Maximum zone-centre phonon frequency without LO shift, bulk modulus and shear modulus of crystals of space group C2/m, as calculated

Each row is one of 8 crystals of space group C2/m, and the columns give the maximum zone-centre phonon frequency without LO shift, bulk modulus and shear modulus. The numbers are calculated, using MACE-MPA-0 as implemented in MACE 0.3.16. Keep in mind that a calculation of this kind cannot show whether each of these crystals can actually be made. Some of them exist only on paper.

```
crystal     max. phonon at Γ, no LO shift (cm⁻¹)  bulk modulus (GPa)  shear modulus (GPa)
Ta5Cr2WN8                                 591.62              353.51                  158
Fe4NiPd2Pt                                246.87              174.80                   74
WMoSi4                                    400.00              278.42                  188
Co3Bi2P2                                  339.00               59.28                   29
Co4NiPt2                                  240.54              220.35                   94
IrRu3O8                                   605.66              239.22                   78
HfTiNb2C4                                 693.57              291.09                  190
Zr7C3N4                                   569.89              253.80                  175
```

Of all the crystals here, HfTiNb2C4 has the highest maximum zone-centre phonon frequency without LO shift, at 693.57 cm⁻¹, and Co4NiPt2 has the lowest, at 240.54 cm⁻¹. Roughly speaking, the crystals that have the higher bulk modulus are also the ones with the higher maximum zone-centre phonon frequency without LO shift, though there are exceptions. One pair that breaks the pattern is WMoSi4 and IrRu3O8. The bulk modulus of WMoSi4 is 278.42 GPa and that of IrRu3O8 is 239.22 GPa, yet the maximum zone-centre phonon frequency without LO shift of WMoSi4, 400.00 cm⁻¹, is lower than the 605.66 cm⁻¹ of IrRu3O8.